Calculations with r2SCAN in VASP gave the band gap, effective electron mass, mean nearest-neighbour distance and effective hole mass of 11 crystals that contain niobium, which are listed in the table.

```
crystal	band gap (eV)	electron mass (mₑ)	mean nearest-neighbour distance (Å)	hole mass (mₑ)
BaSr2Nb2O8 (R3m)	5.0	0.45	1.997	2.579
ScNbO4 (I4_1/a)	3.8	1.84	1.932	1.848
AgNbO3 (R-3)	2.7	1.81	2.001	2.282
NbInO4 (Cmmm)	2.5	0.72	2.005	1.923
LaNbO4 (Cmmm)	2.4	0.82	2.051	1.315
Ta3NbAl4O16 (Immm)	2.1	0.96	1.938	1.633
TaNb3Al4O16 (Immm)	1.9	0.95	1.938	1.633
Nb2SnPb3O9 (Cm)	1.6	0.96	2.054	2.639
NbCu3Se4 (P-43m)	1.5	1.07	2.454	0.646
RbNbN2 (R-3m)	1.1	0.50	2.324	0.337
Nb4Co4Si3Ge (P-43m)	1.1	0.24	2.424	0.561
```

The effective hole mass was largest for Nb2SnPb3O9 and smallest for RbNbN2, with values of 2.639 mₑ and 0.337 mₑ. A larger band gap tended to go with a larger effective hole mass in this table.

An example that did not follow was ScNbO4 against Nb2SnPb3O9. The band gap was 3.8 eV for ScNbO4 and 1.6 eV for Nb2SnPb3O9, yet the effective hole mass of ScNbO4 (1.848 mₑ) was smaller than that of Nb2SnPb3O9 (2.639 mₑ). Averaged over the 8 crystals that contain oxygen, the effective hole mass was 1.982 mₑ. For the remaining crystals the mean was 0.515 mₑ.